## Calculated minimum direct gap and lattice parameter b of crystals of space group Pm that contain tellurium

Listed below are the minimum direct gap and lattice parameter b of 13 crystals of space group Pm that contain tellurium. None of the values is taken from experiment: each was calculated with rev-vdW-DF2, with VASP used for the runs.

| crystal | minimum direct gap (eV) | b (Å) |
|---|---|---|
| Sn2BiSb3Te8 | 0.2 | 4.387 |
| Bi2Sb2Te5Se | 0.2 | 4.335 |
| GeSb2Te3Se | 0.3 | 4.218 |
| Pb8Te2Se3S3 | 0.4 | 4.374 |
| Sn2Pb2Te3Se | 0.5 | 4.504 |
| Sc3SbTe4Se2 | 0.5 | 4.021 |
| Ge2Pb2TeSe3 | 0.6 | 4.207 |
| Ge8Te2Se5S | 0.6 | 3.943 |
| Ge8TeSe4S3 | 0.7 | 3.857 |
| W4Te7Se | 0.8 | 3.506 |
| W2Mo2Te7Se | 0.8 | 3.508 |
| WMoTe2Se2 | 1.1 | 3.418 |
| W2Mo2TeSe7 | 1.2 | 3.334 |

At one end of the range lies Sn2Pb2Te3Se, whose lattice parameter b of 4.504 Å is the largest in the table. At the other end lies W2Mo2TeSe7, with 3.334 Å. As a rule, though not without exceptions, the minimum direct gap is smaller for those crystals whose lattice parameter b is larger.

If Sn2Pb2Te3Se is compared with Bi2Sb2Te5Se, the tendency is seen to be reversed. The lattice parameter b of Sn2Pb2Te3Se (4.504 Å) is larger than that of Bi2Sb2Te5Se (4.335 Å), whereas its minimum direct gap (0.5 eV) is larger than that of Bi2Sb2Te5Se (0.2 eV). The 4 crystals that contain tungsten have a mean lattice parameter b of 3.442 Å, whereas the mean for the others is 4.205 Å.